## Calculated bulk modulus, lattice parameter a, elastic constant C11 and formation energy of crystals with the half-Heusler structure

For 6 crystals with the half-Heusler structure, the bulk modulus, lattice parameter a, elastic constant C11 and formation energy were calculated with SevenNet-0 using SevenNet 0.13.0. The results are tabulated below.

| crystal | bulk modulus (GPa) | a (Å) | C11 (GPa) | formation energy (eV/atom) |
|---|---|---|---|---|
| AlGaAu | 83.45 | 6.125 | 90 | −0.34 |
| ErAgSn | 72.72 | 6.725 | 93 | −0.53 |
| AlInPd | 90.90 | 6.214 | 109 | −0.50 |
| YRuBi | 84.10 | 6.633 | 128 | −0.45 |
| NiPtSi | 183.61 | 5.549 | 212 | −0.61 |
| HfNiSi | 152.24 | 5.805 | 227 | −0.74 |

Crystals with a higher formation energy mostly had a lower elastic constant C11. YRuBi (formation energy −0.45 eV/atom, elastic constant C11 128 GPa) and ErAgSn (formation energy −0.53 eV/atom, elastic constant C11 93 GPa) did not fit: the crystal with the higher formation energy had the higher elastic constant C11. The formation energy was highest for AlGaAu, with −0.34 eV/atom, and lowest for HfNiSi, with −0.74 eV/atom.